The rows hold 9 crystals that contain platinum. Their maximum atomic spin moments are calculated values, obtained with rSCAN in Quantum ESPRESSO 7.5. The geometries come from an earlier relaxation with PBEsol. Mean atomic mass comes from the formula alone, not from the calculations.

```
crystal	mean atomic mass (u)	max. spin moment of an atom (μB)
Ni2CuPt (P3m1)	94	0.8
FePt (CsCl type)	125	3.4
Co2PdPt (Pmmm)	105	2.2
FeCoPt2 (Pmmm)	126	3.4
CoNi4Cu2Pt (P3m1)	77	2.0
Fe2PdPt (Pmmm)	103	3.3
Mn3Ni2Pt3 (P4mm)	108	3.9
Fe6NiPt (P4/mmm)	74	3.1
FeCoNiPt (Pmm2)	92	3.2
```

No crystal in the table exceeds Mn3Ni2Pt3 in maximum atomic spin moment, at 3.9 μB. None falls below Ni2CuPt, at 0.8 μB. Where the mean atomic mass is higher, the maximum atomic spin moment is mostly larger too. Compare Ni2CuPt with Fe6NiPt. The mean atomic mass is 94 u for Ni2CuPt and 74 u for Fe6NiPt. The maximum atomic spin moment is 0.8 μB and 3.1 μB. So Ni2CuPt has the higher mean atomic mass and yet the smaller maximum atomic spin moment. Of the crystals, 5 contain iron. Their mean maximum atomic spin moment is 3.3 μB, against 2.2 μB for the others.